Here we look at 6 films that contain indium. For each one, the ionisation energy and minimum direct gap were computed with RPBE, using Quantum ESPRESSO, and the results are collected in the table. Before these calculations, the crystal structures had been relaxed with a different method, PBE.

| crystal | crystal structure | film | ionisation energy (eV) | minimum direct gap (eV) |
|---|---|---|---|---|
| YScInN3(010) | – | 7 Å, Y at the surface | 3.733 | 1.44 |
| Lu2YSc3In3N9(010) | – | 7 Å, Lu at the surface | 3.888 | 1.43 |
| In3SbAsP(100) | Imm2 | 11.1 Å | 4.569 | 0.49 |
| InAs(110) | zinc blende | 8.8 Å | 4.830 | 0.83 |
| InBP2(11-20) | R3m | 7.4 Å | 4.905 | 0.85 |
| InN(10-10) | wurtzite | 12.4 Å | 4.985 | 0.25 |

There is a tendency here, though not a strict law. A higher ionisation energy generally goes with a smaller minimum direct gap. Not every pair follows this rule. InBP2(11-20) has a higher ionisation energy than In3SbAsP(100) (4.905 eV against 4.569 eV), yet its minimum direct gap is larger: 0.85 eV against 0.49 eV.